# Table of surface energy and work function, films that contain niobium

All values below are calculated results, not measurements: surface energy and work function of 16 films that contain niobium, obtained with PBEsol using CP2K 2026.2.

| crystal | crystal structure | film | surface energy (J/m²) | work function (eV) |
|---|---|---|---|---|
| TiNbRu2(110) | Heusler | 6.6 Å | 2.5 | 4.8 |
| NbVCO(11-20) | R3m | 6.1 Å | 2.6 | 3.8 |
| Nb2Cr2CN(010) | P2_1/m | 6.1 Å | 3.4 | 3.9 |
| ZrNb3(010) | Cmmm | 12.0 Å | 2.0 | 4.4 |
| TiNbGe4(110) | F222 | 8.6 Å | 1.9 | 4.2 |
| TaNbN2(100) | Imm2 | 4.3 Å | 3.9 | 5.1 |
| ScNbC2(11-20) | R-3m | 6.4 Å | 3.1 | 3.5 |
| NbTe2(010) | C2/m | 7.3 Å | 0.8 | 4.8 |
| TiNbSi4(110) | F222 | 8.3 Å | 2.7 | 4.4 |
| Hf2Ti2NbC5(010) | Imm2 | 6.7 Å | 1.9 | 4.1 |
| NbN(11-20) | WC type | 7.4 Å | 3.2 | 4.1 |
| ZrNb3C2N2(11-20) | P3m1 | 6.1 Å | 3.2 | 3.8 |
| TaNbAsP(100) | Imm2 | 8.4 Å | 2.7 | 4.9 |
| TaNb2CN2(001) | Immm | 14.0 Å | 2.0 | 3.5 |
| NbSiC2(11-20) | R3m | 8.0 Å | 2.0 | 4.1 |
| NbAs(110) | I4_1md | 4.9 Å | 1.7 | 4.8 |

Surface energy ranges from 0.8 J/m² for NbTe2(010) to 3.9 J/m² for TaNbN2(100). There is no discernible trend of work function with surface energy among these entries. Mean surface energy: 3.1 J/m² for the 5 crystals that contain nitrogen, 2.2 J/m² for the remaining ones.